The table covers 11 crystals that contain carbon. Its columns give the degree of spin polarisation near the Fermi level, net spin moment per atom and density of states near the Fermi level, computed with LDA in SIESTA. The geometries come from an earlier relaxation with PBEsol.

| crystal | degree of spin polarisation (%) | net moment per atom (μB) | DOS within 0.2 eV of the Fermi level (states/eV per atom) |
|---|---|---|---|
| VGaGeC (P3m1) | 18.78 | 0.189 | 0.6 |
| ZrCrCN (R3m) | 50.66 | 0.509 | 0.6 |
| SrCoCO2 (P4/mmm) | 42.30 | 0.116 | 0.7 |
| VGeSnC (P3m1) | 24.66 | 0.277 | 0.7 |
| VSnPbC (P3m1) | 53.37 | 0.392 | 0.8 |
| Ga2Fe6C (P4/mmm) | 62.06 | 1.122 | 0.8 |
| Mg2Fe3Co3C2 (P4mm) | 60.27 | 0.490 | 0.8 |
| Nb2Cr2C3 (I4/mmm) | 9.41 | 0.064 | 0.9 |
| Cr4C3N (Pm-3m) | 41.14 | 0.555 | 1.0 |
| FeCO3 (R-3c) | 100.00 | 0.800 | 1.0 |
| Co4BC (I422) | 47.68 | 0.508 | 1.2 |

Ga2Fe6C has the largest net spin moment per atom in the table, at 1.122 μB. Nb2Cr2C3 has the smallest net spin moment per atom, at 0.064 μB. On the whole, a crystal with a higher degree of spin polarisation near the Fermi level also has a larger net spin moment per atom. This is a tendency, not a law. VSnPbC is an exception. Its degree of spin polarisation near the Fermi level is higher than that of Cr4C3N (53.37 % against 41.14 %). Yet its net spin moment per atom is smaller: 0.392 μB against 0.555 μB. The mean net spin moment per atom is 0.804 μB for the 3 crystals that contain iron, and 0.326 μB for the rest.